Point defects in crystals that contain selenium and their maximum gap near the Fermi level and defect formation energy

For 8 point defects in crystals that contain selenium, we calculated the maximum gap near the Fermi level and defect formation energy with PBEsol as implemented in the unnamed plane-wave code.

| crystal | crystal structure | defect | max. gap near the Fermi level (eV) | defect formation energy (eV) |
|---|---|---|---|---|
| Pb3TeSeS | P3m1 | Cu interstitial, cell of 25 atoms | 0.335 | 1.01 |
| HfSn3SeS7 | R3m | S vacancy (site 2 of 3), cell of 23 atoms | 0.213 | 1.31 |
| Zn3Cd3Te4Se2 | P3m1 | Te interstitial, cell of 37 atoms | 0.401 | 1.40 |
| ScSbTe2Se | – | Se-on-Sb antisite, sheet, cell of 35 atoms | 0.523 | 1.48 |
| PtSe2 | – | Pt-on-Se antisite, sheet, cell of 36 atoms | 1.399 | 1.70 |
| Cd4SeS3 | P3m1 | Cu interstitial, cell of 33 atoms | 0.469 | 1.81 |
| Zn2SeS | R3m | Zn vacancy (next to 1 S and 3 Se), cell of 27 atoms | 1.512 | 3.30 |
| Mg3Zn3SeS5 | P3m1 | Se vacancy, cell of 47 atoms | 1.477 | 3.55 |

Crystals with a higher defect formation energy tend to have a larger maximum gap near the Fermi level as well. A departure from this pattern appears for the S vacancy in HfSn3SeS7 and the Cu interstitial in Pb3TeSeS. The defect formation energy is higher for the S vacancy in HfSn3SeS7 (1.31 eV) than for the Cu interstitial in Pb3TeSeS (1.01 eV), yet the maximum gap near the Fermi level is smaller for the S vacancy in HfSn3SeS7 (0.213 eV) than for the Cu interstitial in Pb3TeSeS (0.335 eV). A mean maximum gap near the Fermi level of 0.420 eV is found for the 3 crystals that contain tellurium, while the other crystals average 1.014 eV. The defects considered are neutral. Defect energies are given for atoms exchanged with the pure elements.